The maximum atomic spin moment and gap between filled and empty levels of point defects in crystals that contain chlorine

For each of 8 point defects in crystals that contain chlorine, the table gives the maximum atomic spin moment and gap between filled and empty levels, computed with r2SCAN+D3(BJ) using the GPAW code.

```
crystal   crystal structure                                               defect  max. spin moment of an atom (μB)  gap between filled and empty levels (eV)
MgZnCl4               P-4m2                           Au-doped, cell of 24 atoms                             0.445                                      0.37
ZnCd2Cl6              P-3m1                                               25% Ga                             0.372                                      0.19
Mg3ICl5                P31m    Mg-on-Cl antisite (site 1 of 2), cell of 27 atoms                             0.053                                      1.03
Cd2I3Cl                R-3m  Cd vacancy (next to 2 Cl and 4 I), cell of 23 atoms                             0.250                                      0.00
BeCl2                  Ibam                                             12.5% Te                             0.392                                      1.18
TaI2Cl2                Immm                    Cu interstitial, cell of 31 atoms                             0.252                                      0.15
BiSCl                  Pnma                         Bi vacancy, cell of 23 atoms                             0.145                                      0.58
CsCl                   Cmmm         25% S, −3% biaxial strain in the (110) plane                             0.462                                      0.16
```

- The maximum atomic spin moment spans the range from 0.053 μB for the Mg-on-Cl antisite in Mg3ICl5 to 0.462 μB for CsCl with 25% S.
- The maximum atomic spin moment and the gap between filled and empty levels show no clear relation to each other here.
- Averaged over the 3 crystals that contain iodine, the maximum atomic spin moment is 0.185 μB. For the others, it is 0.363 μB.